**Computed volume per atom and density of crystals that contain ruthenium**

Calculated volume per atom and density of 16 crystals that contain ruthenium are collected in the table. All values were obtained with r2SCAN in GPAW 26.7.0.

```
crystal	structure	volume per atom (Å³)	density (g/cm³)
Co2NiRuSi8	Cm	13.28	5.2
TiNi3Ru3Mo	P4mm	12.89	10.0
Sc3RuC4	Immm	11.53	5.1
SrCaRu2O6	I-42m	11.77	6.0
RhRu	P-3m1	13.76	12.3
RuWCN	P3m1	10.16	12.7
PdRuGe2	Pmn2_1	15.27	9.6
Al4NiCuRhRu	Pm	12.92	7.0
TaRuO4	Pmmm	11.19	8.6
TaAlAgRu	F-43m	15.76	11.0
TiNb4Ru5	P4/mmm	15.52	9.9
RuGe	P2_13	14.32	10.1
ZrRuSi	P-62m	15.90	7.7
Al2CoRu	Heusler	12.41	7.2
NiRu2	Immm	12.61	11.4
RuSi	P6_3/mmc	16.83	6.4
```

Ordering the crystals by density does not produce a recognizable trend in the volume per atom. The density is obtained as mean atomic mass over volume per atom. For masses in u and volumes in Å³, the factor 1.6605 converts the result to g/cm³.